**Summary of elastic constant C13, basal-plane product of resistivity and mean free path, elastic constant C33 and mean nearest-neighbour distance in crystals of space group P3m1**

This table covers 7 crystals of space group P3m1. Their elastic constant C13, basal-plane product of resistivity and mean free path, elastic constant C33 and mean nearest-neighbour distance were calculated in the unnamed plane-wave code at the r2SCAN level.

| crystal | C13 (GPa) | basal-plane product of resistivity and mean free path (×10⁻¹⁶ Ω m²) | C33 (GPa) | mean nearest-neighbour distance (Å) |
|---|---|---|---|---|
| Ag2RhIr | 105.35 | 6.7 | 265 | 2.6956 |
| AlCuAg | 73.34 | 9.0 | 210 | 2.6104 |
| TiCu | 106.11 | 12.5 | 214 | 2.5952 |
| Cu2AgRh | 105.43 | 6.5 | 257 | 2.5762 |
| NiCuRu | 132.18 | 5.4 | 381 | 2.5068 |
| ZrHf2C2N | 123.06 | 13.6 | 498 | 2.2918 |
| NbVC | 123.17 | 25.6 | 433 | 2.0903 |

Across the table, elastic constant C13 and mean nearest-neighbour distance mostly move in opposite directions, a higher elastic constant C13 usually meaning a smaller mean nearest-neighbour distance. Ag2RhIr runs against this trend: its elastic constant C13 is higher than that of AlCuAg (105.35 GPa against 73.34 GPa), yet its mean nearest-neighbour distance, at 2.6956 Å, is larger than the 2.6104 Å of AlCuAg. In this set, the mean nearest-neighbour distance is largest for Ag2RhIr (2.6956 Å) and smallest for NbVC (2.0903 Å).